For 8 crystals of space group Pmmm that contain selenium I calculated minimum direct gap, lattice parameter a and density with r2SCAN. The runs were done in VASP 6.6.1, and the results are in the table. The average atomic mass column is taken from the chemical formula, not computed. Keep in mind that a calculation like this says nothing about whether each crystal can actually be made, and some are purely hypothetical.

| crystal | mean atomic mass (u) | minimum direct gap (eV) | a (Å) | density (g/cm³) |
|---|---|---|---|---|
| Ca3SnSe4 | 69.35 | 1.64 | 4.221 | 4.304 |
| Pb8Se5S3 | 134.29 | 0.59 | 4.313 | 7.835 |
| Pb4TeSeS2 | 137.44 | 0.44 | 4.367 | 7.720 |
| Pb4TeSe2S | 143.30 | 0.42 | 4.371 | 7.957 |
| Ca3PbSe4 | 80.41 | 2.38 | 4.243 | 4.904 |
| Pb4SeS3 | 125.49 | 0.64 | 4.259 | 7.616 |
| Mg3CdTe2Se2 | 74.81 | 0.76 | 4.090 | 5.162 |
| Ca3GeSe4 | 63.59 | 1.62 | 4.156 | 4.148 |

Of all entries, Pb4TeSe2S has the largest lattice parameter a, at 4.371 Å. Mg3CdTe2Se2 has the smallest, at 4.090 Å. Crystals with a larger lattice parameter a tend to have a higher mean atomic mass as well, though not without exceptions. Ca3SnSe4 and Mg3CdTe2Se2 do not fit the tendency. The lattice parameter a of Ca3SnSe4 is larger (4.221 Å against 4.090 Å), while its mean atomic mass is lower (69.35 u against 74.81 u).